Using VASP at the r2SCAN+D3(BJ) level, we obtain the formation energy, density and volume per atom for 9 crystals that contain niobium. The table below summarizes them. The mean atomic mass does not come from the calculations. It follows directly from the formula.

| crystal | structure | formation energy (eV/atom) | density (g/cm³) | mean atomic mass (u) | volume per atom (Å³) |
|---|---|---|---|---|---|
| NbReW2S8 | Pmm2 | -0.93 | 6.96 | 75.3 | 17.959 |
| NbSbC2 | P6_3mc | 0.62 | 5.41 | 59.7 | 18.306 |
| NbW3SeS7 | P3m1 | -0.99 | 7.06 | 79.0 | 18.583 |
| Ta3NbS8 | Imm2 | -1.27 | 6.42 | 74.4 | 19.224 |
| NbPtSe2S2 | P3m1 | -0.76 | 6.86 | 85.0 | 20.590 |
| NbMoSe4 | P-6m2 | -0.85 | 6.58 | 84.1 | 21.233 |
| NbW3Te4S4 | P3m1 | -0.56 | 8.20 | 106.9 | 21.649 |
| NbGe2Sb | P3m1 | 0.28 | 6.14 | 90.0 | 24.320 |
| TaNbTe2Se2 | P3m1 | -0.69 | 7.69 | 114.5 | 24.732 |

On the whole, the volume per atom grows with the mean atomic mass, although the trend admits exceptions. NbReW2S8 and NbSbC2 depart from the trend. With a mean atomic mass of 75.3 u, NbReW2S8 exceeds NbSbC2 (59.7 u), yet the volume per atom of NbReW2S8, 17.959 Å³, is smaller than that of NbSbC2, 18.306 Å³. TaNbTe2Se2 shows the largest volume per atom in the table (24.732 Å³), while NbReW2S8 shows the smallest (17.959 Å³). The 5 crystals that contain sulfur have a mean volume per atom of 19.601 Å³, the others one of 22.148 Å³.